Table of lattice parameter a and longitudinal speed of sound for crystals of the CsCl type

The following table contains calculated lattice parameter a and longitudinal speed of sound for 17 crystals of the CsCl type. The calculations were done with LDA in SIESTA 5.4.2.

| crystal | a (Å) | longitudinal speed of sound (km/s) |
|---|---|---|
| MnSi | 2.751 | 7.9 |
| VMn | 2.816 | 7.6 |
| ZnRh | 2.945 | 5.7 |
| AlRh | 2.953 | 6.6 |
| ZnIr | 2.970 | 5.0 |
| GaPd | 3.041 | 4.6 |
| NiSn | 3.118 | 4.1 |
| ScRu | 3.142 | 5.7 |
| HfCu | 3.149 | 4.1 |
| HfRu | 3.179 | 5.1 |
| TaW | 3.187 | 4.6 |
| YRh | 3.357 | 4.7 |
| LiMg | 3.361 | 6.4 |
| CaPd | 3.405 | 4.1 |
| YZn | 3.454 | 4.1 |
| AuSn | 3.454 | 3.2 |
| LiPb | 3.474 | 2.6 |

There is a general tendency for the lattice parameter a to be smaller when the longitudinal speed of sound is higher. For LiMg and GaPd, the trend is reversed: LiMg has the higher longitudinal speed of sound of the two (6.4 km/s and 4.6 km/s), but the lattice parameter a of LiMg (3.361 Å) is larger than that of GaPd (3.041 Å). The lowest longitudinal speed of sound in this set is that of LiPb (2.6 km/s), and the highest is that of MnSi (7.9 km/s).